Band gap, maximum atomic spin moment and formation energy of crystals that contain fluorine

For 11 crystals that contain fluorine I calculated the band gap, maximum atomic spin moment and formation energy with PBE, using Quantum ESPRESSO 7.5, and collected the results below.

| crystal | structure | band gap (eV) | max. spin moment of an atom (μB) | formation energy (eV/atom) |
|---|---|---|---|---|
| NiAgF4 | Cmmm | 0.00 | 1.00 | -1.4273 |
| Na2FeCoF6 | C2/m | 0.00 | 3.51 | -2.1832 |
| CsIn2MoF6 | Fm-3m | 0.00 | 1.63 | -2.0318 |
| MnCoCl2F2 | Cmmm | 0.00 | 4.03 | -1.4213 |
| CoNiCl2F2 | Cmmm | 0.21 | 2.46 | -1.1506 |
| PtMoPb2F12 | C2/m | 0.23 | 1.04 | -2.0941 |
| Ti2Ni2N3F3 | R3 | 0.24 | 1.29 | -1.3746 |
| Na2MnFeF6 | C2/m | 0.32 | 4.21 | -2.3730 |
| Cs3CuF5 | P4/mbm | 1.21 | 0.67 | -2.3414 |
| MgMnF4 | Cmmm | 2.39 | 4.22 | -2.9379 |
| LiMnF3 | P6_322 | 2.52 | 4.26 | -2.6471 |

On the whole, formation energy goes down as band gap goes up: where the band gap is larger, the formation energy tends to be lower. Ti2Ni2N3F3 and Na2FeCoF6 go against this. Ti2Ni2N3F3 has the larger band gap of the two (0.24 eV against 0.00 eV), yet its formation energy is higher: -1.3746 eV/atom against -2.1832 eV/atom. For the 4 crystals that contain manganese, the band gap averages 1.31 eV. The others average 0.27 eV.